### Net spin moments per atom of crystals that contain tungsten

The following table holds calculated values. It gives the net spin moments per atom for 16 crystals that contain tungsten. The calculations used PBEsol in Quantum ESPRESSO. The structures used here were not relaxed with the same method. Their relaxation had been done with PBE. The formula of each crystal gives its mean atomic mass. No calculation is involved in that value.

| crystal | structure | mean atomic mass (u) | net moment per atom (μB) |
|---|---|---|---|
| Au6Pt6WMo3 | I4mm | 176 | 0.457 |
| WMoSb2 | P-3m1 | 131 | 0.000 |
| CrWSb2 | P-3m1 | 120 | 0.930 |
| TaCo4W | F-43m | 100 | 0.218 |
| FeWB | Fmmm | 83 | 0.000 |
| HfCrWC3 | P3m1 | 75 | 0.311 |
| CrWN2 | P3m1 | 66 | 0.449 |
| BaSrCuWO6 | I-4 | 57 | 0.077 |
| Co2ReWO8 | P2 | 51 | 0.417 |
| NiWO4 | P2/c | 51 | 0.333 |
| VWMo2O8 | Pmmm | 46 | 0.001 |
| Nb2VWO8 | Pmmm | 46 | 0.186 |
| Co2WMoO8 | P2 | 44 | 0.500 |
| V3WO8 | Pmmm | 39 | 0.343 |
| Ti2VWO8 | Pmmm | 38 | 0.160 |
| Ti3WO8 | Cmmm | 38 | 0.005 |

Knowing the net spin moment per atom of a crystal here says little about its mean atomic mass. In net spin moment per atom, Au6Pt6WMo3 and CrWN2 hardly differ (0.457 μB and 0.449 μB). In mean atomic mass they differ clearly (176 u and 66 u). Consider the 3 crystals that contain chromium. Their net spin moment per atom has a mean of 0.563 μB. The other crystals have a mean net spin moment per atom of 0.207 μB.